Here we look at 9 crystals of space group I4/mmm. For each one, the table gives the maximum zone-centre phonon frequency without LO shift, mean nearest-neighbour distance and minimum optical phonon frequency, calculated with SevenNet-l3i5 using SevenNet.

| crystal | max. phonon at Γ, no LO shift (cm⁻¹) | mean nearest-neighbour distance (Å) | min. optical phonon at Γ (cm⁻¹) |
|---|---|---|---|
| Ca2In2O5 | 858.4 | 2.24 | −279.84 |
| HfCr2CN2 | 765.8 | 2.08 | 112.93 |
| In2Pb3O6 | 549.3 | 2.22 | −137.70 |
| TiTa2V2C5 | 729.0 | 2.12 | 95.48 |
| Cd4CI4 | 399.4 | 2.83 | −47.43 |
| Na4CaTe2Cl2 | 281.0 | 2.84 | −33.54 |
| Mg3Cu2O5 | 543.3 | 2.11 | 82.94 |
| Cd4CBr4 | 382.4 | 2.70 | 23.33 |
| WSi2 | 487.1 | 2.61 | 231.44 |

Of all the crystals in the table, Na4CaTe2Cl2 has the largest mean nearest-neighbour distance, 2.84 Å, and HfCr2CN2 has the smallest, 2.08 Å. There is a tendency here: a larger mean nearest-neighbour distance usually goes along with a lower maximum zone-centre phonon frequency without LO shift. Here is one case that does not fit: the mean nearest-neighbour distance is 2.24 Å for Ca2In2O5 and 2.11 Å for Mg3Cu2O5, while the maximum zone-centre phonon frequency without LO shift is 858.4 cm⁻¹ for Ca2In2O5 and 543.3 cm⁻¹ for Mg3Cu2O5, so Ca2In2O5 has the higher maximum zone-centre phonon frequency without LO shift of the two. Ca2In2O5 and In2Pb3O6 have nearly the same mean nearest-neighbour distance (2.24 Å and 2.22 Å), but clearly different values of the maximum zone-centre phonon frequency without LO shift: 858.4 cm⁻¹ and 549.3 cm⁻¹. A quick word on reading this table: a negative phonon frequency here stands for an imaginary frequency. It tells us that the structure is not stable in this form.